**Computed Fermi velocity and density of states near the Fermi level of crystals of the CsCl type**

This log entry collects the Fermi velocity and density of states near the Fermi level of 8 crystals of the CsCl type, calculated at the PBE level in CP2K. Before these calculations, all crystal structures had been relaxed with PBEsol. Unlike the other columns, the mean atomic mass was not obtained from the calculations. It follows from the formula.

| crystal | mean Fermi velocity (×10⁵ m/s) | DOS within 0.2 eV of the Fermi level (states/eV per atom) | mean atomic mass (u) |
|---|---|---|---|
| VMn | 5.56 | 0.3 | 53 |
| AlGa | 16.13 | 0.4 | 48 |
| YCu | 5.86 | 0.6 | 76 |
| BaHg | 6.95 | 0.7 | 169 |
| NaS | 5.11 | 0.9 | 28 |
| ScRu | 5.40 | 0.9 | 73 |
| FeRh | 3.17 | 0.9 | 79 |
| TaNb | 5.47 | 1.4 | 137 |

There is a general tendency for a higher density of states near the Fermi level to come with a lower Fermi velocity. Not every pair follows the tendency. The density of states near the Fermi level of BaHg is higher than that of VMn (0.7 states/eV per atom versus 0.3 states/eV per atom), while its Fermi velocity of 6.95 ×10⁵ m/s is higher than the 5.56 ×10⁵ m/s of VMn. A further pair goes against the trend as well. Compared with NaS, TaNb has the higher density of states near the Fermi level, 1.4 states/eV per atom against 0.9 states/eV per atom, but its Fermi velocity, at 5.47 ×10⁵ m/s, is higher than the 5.11 ×10⁵ m/s of NaS.